**Point defects in crystals that contain palladium: calculated change in volume per atom and density of states near the Fermi level**

The table lists the change in volume per atom and density of states near the Fermi level of 9 point defects in crystals that contain palladium, calculated with r2SCAN in VASP.

| crystal | crystal structure | defect | change in volume (%) | DOS within 0.4 eV of the Fermi level (states/eV per atom) |
|---|---|---|---|---|
| Ca2Pd3Ge | R-3m | 25% Zr | −2.65 | 0.49 |
| LuInPd | P-62m | 16.7% Sn | −0.29 | 0.48 |
| LiPd2Ge | Heusler | 12.5% Al | −0.27 | 0.43 |
| HfPd2 | I4/mmm | Pt-doped, cell of 27 atoms | 0.12 | 0.50 |
| Zr2TiPdSi4 | Pm | 12.5% Ga | 0.55 | 0.51 |
| Ti5NiPd2Si8 | Pm | 20% Ta | 0.60 | 0.45 |
| LaPd2As2 | I4/mmm | Au-doped, cell of 25 atoms | 1.10 | 0.32 |
| PdPtSi2 | P2_1/m | 25% Ge | 2.30 | 0.25 |
| Pd4Pt2Si3 | Amm2 | 8.33% Sb | 2.52 | 0.18 |

Pd4Pt2Si3 with 8.33% Sb has the largest change in volume per atom in the table, at 2.52 %, while Ca2Pd3Ge with 25% Zr has the smallest, at −2.65 %. There is a broad tendency for the change in volume per atom to fall as the density of states near the Fermi level rises, with some exceptions. Zr2TiPdSi4 with 12.5% Ga does not follow this pattern: its density of states near the Fermi level is higher than that of LuInPd with 16.7% Sn (0.51 states/eV per atom against 0.48 states/eV per atom), yet its change in volume per atom is larger (0.55 % against −0.29 %).